Values of change in volume per atom, density of states near the Fermi level and distance to the site's neighbours were calculated for 8 point defects in crystals that contain tantalum using PBEsol in the unnamed code and are tabulated here.

| crystal | crystal structure | defect | change in volume (%) | DOS within 0.4 eV of the Fermi level (states/eV per atom) | mean distance to neighbours (Å) |
|---|---|---|---|---|---|
| TaSn2 | I4/mcm | Al-doped, cell of 24 atoms | 0.17 | 0.527 | 3.33 |
| Ta2SiGe | Pmm2 | Ga-doped, cell of 32 atoms | 0.24 | 0.375 | 2.86 |
| Ta3Nb5N8 | Pm | 10% Pb | 2.88 | 0.225 | 2.42 |
| Ba2NaTa3O9 | P-3m1 | S-doped, cell of 30 atoms | 2.86 | 0.205 | 2.39 |
| ZrTa2C3 | P-3m1 | Sc-doped, cell of 24 atoms | -0.47 | 0.276 | 2.30 |
| HfTaNb4N6 | Amm2 | O-doped, cell of 24 atoms | 0.31 | 0.253 | 2.25 |
| Ta2NbVN4 | P3m1 | 16.7% W | -0.22 | 0.260 | 2.15 |
| TaSiC2 | P3m1 | Al-doped, cell of 32 atoms | 0.96 | 0.223 | 2.02 |

Crystals with a larger change in volume per atom tend to have a lower density of states near the Fermi level, though not without exception. Al-doped TaSn2 is an exception to this: its change in volume per atom is larger than that of Sc-doped ZrTa2C3 (0.17 % against -0.47 %), yet its density of states near the Fermi level is higher (0.527 states/eV per atom against 0.276 states/eV per atom). Ga-doped Ta2SiGe and Ta2NbVN4 with 16.7% W also run against the tendency. The change in volume per atom of Ga-doped Ta2SiGe is larger, at 0.24 % compared with -0.22 %, but its density of states near the Fermi level, 0.375 states/eV per atom, is higher than that of Ta2NbVN4 with 16.7% W (0.260 states/eV per atom). The density of states near the Fermi level ranges from 0.205 states/eV per atom for S-doped Ba2NaTa3O9 to 0.527 states/eV per atom for Al-doped TaSn2.